**Density, volume per atom and density of states near the Fermi level in a set of crystals that contain gadolinium**

The table lists the density, volume per atom and density of states near the Fermi level of 6 crystals that contain gadolinium. All values were calculated with PBEsol+U in the unnamed plane-wave code.

\begin{tabular}{lrrr}
\hline
crystal & density (g/cm³) & volume per atom (Å³) & DOS within 0.2 eV of the Fermi level (states/eV per atom) \\
\hline
GdMgHgPt (F-43m) & 11.7 & 20.483 & 0.6 \\
GdAgHgPt (F-43m) & 13.7 & 20.004 & 0.5 \\
GdZnHgPt (F-43m) & 13.2 & 19.435 & 0.5 \\
GdPt3 (Cu3Au type) & 18.0 & 17.078 & 0.7 \\
GdIr3 (Cu3Au type) & 18.7 & 16.315 & 1.0 \\
GdRu3 (Cu3Au type) & 11.9 & 16.080 & 1.4 \\
\hline
\end{tabular}

Where the density of states near the Fermi level is higher, the volume per atom is usually smaller. GdMgHgPt and GdZnHgPt form an exception. GdMgHgPt has the higher density of states near the Fermi level of the two, with 0.6 states/eV per atom against 0.5 states/eV per atom. Its volume per atom, however, is larger, with 20.483 Å³ against 19.435 Å³. 3 crystals in the table contain mercury. Their mean density of states near the Fermi level is 0.5 states/eV per atom. The mean for the other crystals is 1.0 states/eV per atom.